### The formation energy and band gap of crystals that contain magnesium

The table collects calculated formation energy and band gap for 16 crystals that contain magnesium. The method was PBE+D3, and the program VASP.

| crystal | structure | formation energy (eV/atom) | band gap (eV) |
|---|---|---|---|
| Mg4ZnO5 | Immm | -2.5352 | 3.254 |
| Mg4CdO5 | Immm | -2.4104 | 2.322 |
| Mg4HgO5 | Immm | -2.1910 | 0.834 |
| MgZnO2 | Cmmm | -2.0669 | 2.028 |
| MgZn2O3 | P6_3mc | -1.8832 | 1.352 |
| Mg3ZnS4 | Cmmm | -1.2979 | 1.250 |
| Mg3ZnSe4 | Cmmm | -1.0820 | 0.405 |
| Mg3Cd3Se5S | P3m1 | -0.9605 | 1.205 |
| CaMgAsI | Pmm2 | -0.9529 | 1.073 |
| MgTe | rock salt | -0.8555 | 0.438 |
| Mg3P2 | Pn-3m | -0.5260 | 1.071 |
| Mg3As2 | Pn-3m | -0.4765 | 0.736 |
| Mg3Sb2 | Pn-3m | -0.2468 | 0.383 |
| Mg3Bi2 | P-3m1 | -0.2462 | 0.000 |
| LaMg | CsCl type | -0.1148 | 0.000 |
| MgCu | P4mm | -0.0390 | 0.000 |

On the whole, the formation energy is lower where the band gap is larger, though the tendency is not without exceptions. Not every pair fits, however. For Mg3P2 and Mg3ZnSe4 the band gap is 1.071 eV and 0.405 eV, and the formation energy is -0.5260 eV/atom and -1.0820 eV/atom, so the larger band gap here goes with the higher formation energy.

In the series Mg4ZnO5 3.254 eV, Mg4CdO5 2.322 eV, Mg4HgO5 0.834 eV, only one element changes, moving down its group, and the band gap falls at each step. Among the crystals listed, 5 contain oxygen. Their band gap averages 1.958 eV, compared with 0.596 eV for the others.